## Computed values of ionisation energy, minimum direct gap and electron affinity for films that contain oxygen

Listed here are 10 films that contain oxygen together with their ionisation energy, minimum direct gap and electron affinity, each calculated with PBE in Quantum ESPRESSO. The crystal structures were relaxed beforehand with PBEsol.

| crystal | crystal structure | film | ionisation energy (eV) | minimum direct gap (eV) | electron affinity (eV) |
|---|---|---|---|---|---|
| HfSnO4(010) | Cmmm | 13.6 Å | 7.315 | 1.959 | 5.450 |
| TiO2(10-11) | P3_221 | 3.9 Å | 7.436 | 2.709 | 4.727 |
| Bi2Se2O(100) | P4/nmm | 8.1 Å | 5.205 | 0.913 | 4.402 |
| Si2SO3(0001) | – | 7 Å, S at the surface | 7.146 | 2.937 | 4.208 |
| NbGaO4(100) | I-4m2 | 7.6 Å | 7.187 | 3.218 | 4.178 |
| Ta2O5(100) | Pmmn | 9.6 Å | 6.093 | 2.498 | 3.692 |
| PbCO3(010) | Pnma | 10.3 Å | 6.737 | 3.496 | 3.241 |
| Al2SiO5(001) | Cmcm | 13.6 Å | 7.787 | 5.001 | 2.805 |
| NaClO3(001) | P2_1/m | 18.7 Å | 6.739 | 5.077 | 1.671 |
| BeO(10-10) | wurtzite | 7.0 Å | 7.026 | 5.618 | 1.432 |

HfSnO4(010) shows the largest electron affinity, 5.450 eV, whereas BeO(10-10) shows the smallest, 1.432 eV. In most cases, a crystal with a larger electron affinity has a smaller minimum direct gap. Si2SO3(0001) and Ta2O5(100) run against this tendency. Si2SO3(0001) has the larger electron affinity of the two (4.208 eV against 3.692 eV), yet its minimum direct gap is larger (2.937 eV against 2.498 eV).